Table of band gaps for crystals that contain strontium

Here we look at 9 crystals that contain strontium. The table shows their band gaps. We calculated these values with LDA, using GPAW. The structures used here were not relaxed with the same method. They were relaxed beforehand with r2SCAN. The mean atomic mass is not a calculated result. It follows directly from the chemical formula.

```json
[
  {"crystal": "Sr2LiPt (Cm)", "mean atomic mass (u)": 94, "band gap (eV)": 0.00},
  {"crystal": "SrCu2P2 (I4/mmm)", "mean atomic mass (u)": 55, "band gap (eV)": 0.00},
  {"crystal": "SrPd2AsP (I4mm)", "mean atomic mass (u)": 81, "band gap (eV)": 0.00},
  {"crystal": "SrBi2O6 (P-31m)", "mean atomic mass (u)": 67, "band gap (eV)": 1.25},
  {"crystal": "SrCa2As2 (P-3m1)", "mean atomic mass (u)": 64, "band gap (eV)": 1.48},
  {"crystal": "SrCaTe2 (R-3m)", "mean atomic mass (u)": 96, "band gap (eV)": 1.56},
  {"crystal": "SrCaTe2 (P4/mmm)", "mean atomic mass (u)": 96, "band gap (eV)": 1.57},
  {"crystal": "Sr4Te3S (Pm-3m)", "mean atomic mass (u)": 96, "band gap (eV)": 1.79},
  {"crystal": "Sr3Sn2O7 (Cmcm)", "mean atomic mass (u)": 51, "band gap (eV)": 2.33}
]
```

Does the mean atomic mass depend on the band gap here? The table gives no clear sign of it. Some crystals contain tellurium. There are 3 of them. On average, their band gap is 1.64 eV. For the others, the average is 0.84 eV.